## The substitution energy, maximum gap near the Fermi level and distance to the site's neighbours of point defects in crystals that contain aluminium, as calculated

The following table holds calculated values of the substitution energy, maximum gap near the Fermi level and distance to the site's neighbours for 11 point defects in crystals that contain aluminium. The calculations were done with LDA in CP2K 2026.2.

| crystal | crystal structure | defect | substitution energy (eV) | max. gap near the Fermi level (eV) | mean distance to neighbours (Å) |
|---|---|---|---|---|---|
| Al5InSb6 | Pm | Sn-doped, cell of 24 atoms | 1.1 | 0.85 | 2.6208 |
| Al8Se7S | Pm | Sb-doped, cell of 32 atoms | 2.6 | 0.75 | 2.6020 |
| Al2SbAs | C222 | Si-doped, cell of 24 atoms | 1.7 | 0.66 | 2.5205 |
| AlGaInP3 | P3m1 | Hg-doped, cell of 36 atoms | 2.1 | 0.80 | 2.4964 |
| Al3AsPN | Imm2 | Sn-doped, cell of 30 atoms | 1.9 | 0.24 | 2.4730 |
| Al4Sb2AsP | R3m | Si-doped, cell of 32 atoms | 1.8 | 0.69 | 2.4228 |
| Al2CdS4 | spinel | Si-doped, cell of 28 atoms | 2.5 | 1.42 | 2.4137 |
| AlGa4Sb5 | Cm | P-doped, cell of 30 atoms | -0.3 | 0.41 | 2.4005 |
| Al3InO6 | R3 | Sn-doped, cell of 40 atoms | 6.8 | 3.22 | 2.0432 |
| AlF3 | R-3c | Ga-doped, cell of 32 atoms | 4.1 | 7.19 | 1.8708 |
| ScAlGa2N4 | P-42m | Ge-doped, cell of 32 atoms | 3.7 | 2.62 | 1.8698 |

A tendency can be seen for the substitution energy to be higher where the maximum gap near the Fermi level is larger. An exception is seen with Sn-doped Al5InSb6 and Sn-doped Al3AsPN: Sn-doped Al5InSb6 has the larger maximum gap near the Fermi level (0.85 eV against 0.24 eV), yet its substitution energy (1.1 eV) is lower than that of Sn-doped Al3AsPN (1.9 eV). The mean substitution energy is 1.1 eV among the 4 crystals that contain antimony and 3.4 eV among the others. Of all crystals listed, Sn-doped Al3InO6 has the highest substitution energy, at 6.8 eV, and P-doped AlGa4Sb5 the lowest, at -0.3 eV. All defects are neutral, and the energies given are for atoms exchanged with the pure elements.